Calculated density, Young's modulus and Debye temperature of crystals of space group C2 that contain oxygen

Calculations with MACE-MPA-0 in MACE supply the density, Young's modulus and Debye temperature of the 15 crystals of space group C2 that contain oxygen gathered in the following table.

```
crystal      density (g/cm³)  Young's modulus (GPa)  elastic Debye temperature (K)
Li4AlGa3O8              3.53                  116.5                          527.9
GeC2O6                  3.70                  180.8                          688.7
ScGaSi2O7               3.81                  177.3                          627.7
LaScSi2O7               4.07                  149.6                          529.4
Y3Ta2Al3O14             4.98                  111.0                          399.5
Li4ZrPbO6               5.36                  110.4                          423.8
CdGe2SnO7               5.50                  112.9                          388.8
LaYNb2O8                5.52                  126.3                          410.8
Na2BiSbO4               5.68                   56.0                          259.8
AuBiP2O7                5.90                   54.2                          251.3
SrCdAg4O4               6.02                   21.7                          143.2
BaZn3Pb2O6              6.98                   62.3                          236.8
ZrWBi2O8                8.14                  113.4                          320.3
Lu2TaNbO8               8.62                  184.0                          414.7
ZrHf5O2                12.18                  165.9                          291.5
```

- Broadly, the density and the Debye temperature move in opposite directions, with some exceptions.
- An exception appears with Lu2TaNbO8 and Na2BiSbO4. Although Lu2TaNbO8 has the higher density (8.62 g/cm³ against 5.68 g/cm³), its Debye temperature of 414.7 K is higher than the 259.8 K of Na2BiSbO4.
- Averaged over the 3 crystals that contain zirconium, the density comes to 8.56 g/cm³, while the others average 5.36 g/cm³.
- Between Li4AlGa3O8 and ZrHf5O2 lies the full spread in density, from 3.53 g/cm³ to 12.18 g/cm³.